**Table of effective electron mass, elastic constant C44, effective hole mass and Poisson's ratio for crystals that contain mercury**

This section reports effective electron mass, elastic constant C44, effective hole mass and Poisson's ratio of 12 crystals that contain mercury, computed with PBEsol in GPAW.

```
crystal,electron mass (mₑ),C44 (GPa),hole mass (mₑ),Poisson's ratio
Zn2HgTe3 (P3m1),0.03,18,0.1,0.32
Li2HgI4 (P-42m),0.25,8,0.6,0.32
BeHgS2 (R3m),0.14,29,0.3,0.32
Zn2HgSe2S (I-4m2),0.05,32,0.1,0.34
MgBeHg2Te4 (P3m1),0.05,12,0.1,0.35
Cd3HgTe4 (P-43m),0.03,20,0.1,0.35
ZnHgS2 (P3m1),0.07,19,0.2,0.35
Mg2HgTe2S (P3m1),0.07,10,0.1,0.36
MgCd2HgSe4 (I-42m),0.07,22,0.2,0.37
Mg3HgS4 (P-4m2),0.23,26,0.6,0.37
Cd2HgS3 (P3m1),0.05,15,0.1,0.37
MgHg2S3 (I-4m2),0.08,24,0.2,0.37
```

In this table the elastic constant C44 is highest for Zn2HgSe2S and lowest for Li2HgI4, with values of 32 GPa and 8 GPa. Sorting the crystals by effective hole mass gives no systematic ordering of the elastic constant C44. The mean elastic constant C44 is 15 GPa over the 4 crystals that contain tellurium and 22 GPa over all other entries.